### Debye temperature, elastic constant C33 and lattice thermal conductivity at 300 K for a set of crystals of space group I-4

The data set covers 9 crystals of space group I-4. For each of them the table gives the Debye temperature, elastic constant C33 and lattice thermal conductivity at 300 K, calculated with PET-MAD-S 1.6 in UPET 0.3.1.

| crystal | elastic Debye temperature (K) | C33 (GPa) | lattice thermal conductivity at 300 K (W/(m K)) |
|---|---|---|---|
| Al4GaN5 | 862.2 | 292.8 | 97.91 |
| HfGe2SnO8 | 501.4 | 281.4 | 6.07 |
| YAl2InN4 | 508.4 | 166.9 | 20.85 |
| Al4GaP5 | 509.1 | 122.8 | 39.81 |
| Al4GaAs5 | 367.8 | 102.6 | 41.75 |
| Al4GaSb5 | 261.8 | 73.4 | 32.19 |
| Al2HgS4 | 285.2 | 63.1 | 2.68 |
| HgAl2Se4 | 228.1 | 55.7 | 2.08 |
| Al2HgTe4 | 184.8 | 45.8 | 1.99 |

In this table Al4GaN5 reaches the highest lattice thermal conductivity at 300 K, 97.91 W/(m K), while Al2HgTe4 has the lowest lattice thermal conductivity at 300 K, 1.99 W/(m K). Crystals with a higher Debye temperature mostly have a higher lattice thermal conductivity at 300 K as well.

This does not hold for HfGe2SnO8 and Al4GaSb5: HfGe2SnO8 has the higher Debye temperature of the two, 501.4 K against 261.8 K, and still the lower lattice thermal conductivity at 300 K, 6.07 W/(m K) against 32.19 W/(m K). The mean lattice thermal conductivity at 300 K comes to 52.91 W/(m K) over the 4 crystals that contain gallium, and to 6.73 W/(m K) over all others.